Log entry: transverse speed of sound and elastic constant C33 of crystals of space group P-42m

For 7 crystals of space group P-42m we now have transverse speed of sound and elastic constant C33, calculated at the PET-OMat-S level in UPET 0.3.1. They are all in the table.

| crystal | transverse speed of sound (km/s) | C33 (GPa) |
|---|---|---|
| Li2HgI4 | 1.0 | 14.7 |
| Al5Au4Sn3 | 1.6 | 100.4 |
| Cu2AuAsS4 | 1.9 | 83.5 |
| Mn3ZnF8 | 2.2 | 139.2 |
| Ga4SbAs2P | 2.8 | 93.6 |
| ScAl2GaN4 | 4.5 | 237.2 |
| Si14SnC | 4.5 | 141.0 |

On the whole, crystals with a higher elastic constant C33 also have a higher transverse speed of sound, though not every pair follows this. Al5Au4Sn3 and Cu2AuAsS4 don't fit this. The elastic constant C33 of Al5Au4Sn3 is higher (100.4 GPa vs. 83.5 GPa), but its transverse speed of sound of 1.6 km/s is lower than the 1.9 km/s of Cu2AuAsS4. ScAl2GaN4 comes out with the highest elastic constant C33, 237.2 GPa. The lowest elastic constant C33 belongs to Li2HgI4, at 14.7 GPa. A close match in elastic constant C33 doesn't mean a close transverse speed of sound. Compare Mn3ZnF8 (139.2 GPa, 2.2 km/s) with Si14SnC (141.0 GPa, 4.5 km/s).